For 12 crystals that contain copper, we compute the density and mean nearest-neighbour distance with MACE-MPA-0, using MACE, and collect the results in the table below. Unlike the other columns, the mean atomic mass is not a calculated result but follows from the formula. The calculations leave open whether each crystal can be made. Some of them are known only on paper.

| crystal | structure | mean atomic mass (u) | density (g/cm³) | mean nearest-neighbour distance (Å) |
|---|---|---|---|---|
| NiCu2Sn | Pmmn | 76.1 | 9.170 | 2.6229 |
| KCuF3 | cubic perovskite | 31.9 | 3.872 | 2.2149 |
| CuSe | NiAs type | 71.3 | 6.881 | 2.5876 |
| Co2CuO4 | spinel | 35.1 | 5.964 | 1.9396 |
| InCu3O2 | P2 | 56.2 | 6.008 | 1.9422 |
| Li2Mn3CuO8 | R-3m | 26.4 | 4.208 | 1.9624 |
| Cs3CuF5 | P4/mbm | 61.9 | 4.321 | 2.4058 |
| KVCu2Se4 | Ama2 | 66.6 | 4.247 | 2.4996 |
| Cu3BiTe4 | Fmm2 | 113.8 | 6.405 | 2.6360 |
| ZnCuPt2 | Heusler | 129.8 | 15.258 | 2.6375 |
| Co4CuPd | P4/mmm | 67.6 | 7.486 | 2.4039 |
| TiAlCoCu | Pmm2 | 49.3 | 6.145 | 2.4446 |

The mean atomic mass and the mean nearest-neighbour distance mostly rise together: a higher mean atomic mass usually comes with a larger mean nearest-neighbour distance. The trend breaks for Co2CuO4 and Li2Mn3CuO8. Although the mean atomic mass of Co2CuO4 is higher (35.1 u, compared with 26.4 u for Li2Mn3CuO8), the mean nearest-neighbour distance of Co2CuO4 is smaller (1.9396 Å, compared with 1.9624 Å).

Likewise, InCu3O2 does not follow the tendency when we compare it with KCuF3. Its mean atomic mass is higher, 56.2 u against 31.9 u, but its mean nearest-neighbour distance is smaller, 1.9422 Å against 2.2149 Å. Of all the crystals here, ZnCuPt2 shows the largest mean nearest-neighbour distance, at 2.6375 Å, while Co2CuO4 shows the smallest mean nearest-neighbour distance, at 1.9396 Å.